This screening covers 12 crystals of space group Fmm2. For each crystal, the lattice parameter a and density were computed at the PET-MAD-S 1.6+D3(BJ) level using UPET 0.3.1.

| crystal | a (Å) | density (g/cm³) |
|---|---|---|
| ZrSi3O8 | 5.415 | 2.1 |
| Ga6Cu2AsP3Te4 | 8.036 | 5.4 |
| AlGaIn2As2P2 | 8.091 | 4.7 |
| HfSi3O8 | 5.419 | 2.7 |
| Cu2WSe2S2 | 7.593 | 5.7 |
| ZnAl2P2I2 | 7.696 | 3.8 |
| Al3GaAs2P2 | 7.843 | 3.5 |
| Zr2TiSnN4Cl4 | 6.964 | 3.9 |
| Ga6Cu2As3PTe4 | 8.130 | 5.6 |
| Zn2GeSe2S2 | 7.744 | 4.5 |
| AlB6N7 | 6.517 | 2.4 |
| AlGa3As2P2 | 7.825 | 4.4 |

Of all crystals listed, Ga6Cu2As3PTe4 has the largest lattice parameter a (8.130 Å). ZrSi3O8 has the smallest lattice parameter a (5.415 Å). The lattice parameter a generally increases with the density. This holds for most, though not necessarily all, of the crystals.

An example against the trend is Cu2WSe2S2. Its density of 5.7 g/cm³ exceeds the 3.5 g/cm³ of Al3GaAs2P2. Its lattice parameter a of 7.593 Å is nonetheless smaller than that of Al3GaAs2P2, which is 7.843 Å. Averaged over the 6 crystals that contain phosphorus, the lattice parameter a is 7.937 Å. Averaged over the rest, it is 6.609 Å.